This brief covers 11 films with (100) faces. Their mean nearest-neighbour distance, surface energy, electron affinity and minimum direct gap, as listed in the table, were calculated with PBEsol in VASP.

\begin{tabular}{lrrrrrr}
\hline
crystal & crystal structure & film & mean nearest-neighbour distance (Å) & surface energy (J/m²) & electron affinity (eV) & minimum direct gap (eV) \\
\hline
ZnSiN2(100) & Pna2\_1 & 13.1 Å & 1.77 & 2.09 & 3.52 & 2.10 \\
ZrHfO4(100) & P2\_1 & 10.1 Å & 2.05 & 1.88 & 3.72 & 3.44 \\
YTaO4(100) & P2\_1 & 15.3 Å & 2.01 & 1.23 & 3.98 & 2.86 \\
Sr2HfTiO6(100) & I4/m & 11.2 Å & 2.04 & 1.18 & 3.21 & 3.03 \\
HfTiO4(100) & C2/m & 10.1 Å & 1.94 & 1.07 & 3.71 & 2.56 \\
SiO2(100) & I4\_1/amd & 3.5 Å & 1.69 & 1.00 & 3.13 & 5.13 \\
GaIn4As5(100) & I-4 & 9.5 Å & 2.61 & 0.77 & 3.98 & 0.86 \\
CdHgS2(100) & Pmn2\_1 & 6.2 Å & 2.47 & 0.32 & 4.28 & 1.67 \\
MgTe3(100) & P-42\_1m & 3.9 Å & 2.76 & 0.30 & 3.96 & 1.03 \\
Ag2GeS3(100) & Cmc2\_1 & 5.8 Å & 2.29 & 0.21 & 4.19 & 1.55 \\
Hg3Te2Se(100) & I-4m2 & 9.1 Å & 2.69 & 0.17 & 4.49 & 0.48 \\
\hline
\end{tabular}

As a rule, though not without exception, the crystals with a larger electron affinity show a smaller minimum direct gap. The tendency does not hold for CdHgS2(100) and GaIn4As5(100). Although CdHgS2(100) has a larger electron affinity (4.28 eV, against 3.98 eV for GaIn4As5(100)), its minimum direct gap of 1.67 eV is larger than the 0.86 eV of GaIn4As5(100). Averaged over the 5 crystals that contain oxygen, the electron affinity is 3.55 eV. For the remaining crystals the mean is 4.07 eV.